### Crystals of space group I-4m2: elastic constant C13, Debye temperature, shear modulus and volume per atom

For 13 crystals of space group I-4m2 I ran PET-MAD-S 1.6 calculations in UPET. The table gives the resulting elastic constant C13, Debye temperature, shear modulus and volume per atom.

| crystal | C13 (GPa) | elastic Debye temperature (K) | shear modulus (GPa) | volume per atom (Å³) |
|---|---|---|---|---|
| W2Ge3C5 | 168.7 | 374 | 57.83 | 12.334 |
| Hf3W2C5 | 151.7 | 339 | 67.25 | 14.498 |
| GaIn2N3 | 126.4 | 442 | 69.16 | 14.079 |
| Zr2Hf2CN2 | 81.8 | 511 | 138.12 | 13.892 |
| Al2GaP3 | 58.2 | 489 | 47.91 | 20.432 |
| Al2GaAs3 | 48.9 | 358 | 39.84 | 22.893 |
| Cd4HgSe5 | 42.2 | 170 | 14.58 | 29.039 |
| Al3Sb2As | 41.4 | 308 | 31.93 | 27.241 |
| Zn3Te2Se | 39.1 | 243 | 26.45 | 26.525 |
| Al2GaSb3 | 38.5 | 259 | 26.74 | 29.343 |
| In2AgBiSe2 | 36.2 | 152 | 12.69 | 31.256 |
| ScBSe3 | 30.1 | 366 | 43.16 | 20.650 |
| Sc2SnSe4 | 19.4 | 279 | 29.95 | 25.268 |

The Debye temperature ranges from 152 K for In2AgBiSe2 to 511 K for Zr2Hf2CN2. Where the shear modulus is higher, the Debye temperature is mostly higher as well. One exception: Hf3W2C5 has a higher shear modulus than Al2GaP3, 67.25 GPa against 47.91 GPa, but its Debye temperature is lower, 339 K against 489 K. Al2GaP3 489 K, Al2GaAs3 358 K, Al2GaSb3 259 K: one element moves down the periodic table, and the Debye temperature goes down at each step.